We calculate the minimum optical phonon frequency, mean nearest-neighbour distance and maximum zone-centre phonon frequency without LO shift of 15 crystals that contain titanium with GFN1-xTB, using tblite, and collect the results in the table below.

```
crystal	structure	min. optical phonon at Γ (cm⁻¹)	mean nearest-neighbour distance (Å)	max. phonon at Γ, no LO shift (cm⁻¹)
Ti7SiC8	P3m1	-41	1.905	810.7
TiSi4C5	P3m1	100	1.923	798.4
Ti5WC3	Cm	129	2.082	646.2
HfTi3C3N	R3m	98	2.118	605.2
HfTi3CN3	R3m	96	2.088	566.4
Ti6CN5	P2/m	126	2.084	541.2
Ti3CN2	Immm	177	2.107	538.0
TiRu3O8	C2/m	-129	1.875	532.5
Ti2CN	P4/mmm	226	2.119	503.2
Ti7MoN8	P2/m	-92	2.045	439.4
ZrTi3S8	C222	-39	2.364	407.6
LiTi2Se4	spinel	81	2.429	386.6
Ti2N	CdI2 type	174	2.104	364.2
TiW6	Fmmm	43	2.750	359.2
TiSe	WC type	195	2.645	203.8
```

A higher maximum zone-centre phonon frequency without LO shift largely goes together with a smaller mean nearest-neighbour distance, though not for every pair of crystals. Compared with Ti7MoN8, HfTi3C3N has a higher maximum zone-centre phonon frequency without LO shift (605.2 cm⁻¹ against 439.4 cm⁻¹) but a larger mean nearest-neighbour distance (2.118 Å against 2.045 Å), contrary to the trend. Ti5WC3 also departs from the trend. It has the higher maximum zone-centre phonon frequency without LO shift (646.2 cm⁻¹ against 532.5 cm⁻¹ for TiRu3O8), yet its mean nearest-neighbour distance is larger (2.082 Å against 1.875 Å). A negative frequency in this table stands for an imaginary mode and indicates that the crystal is not stable in the structure considered.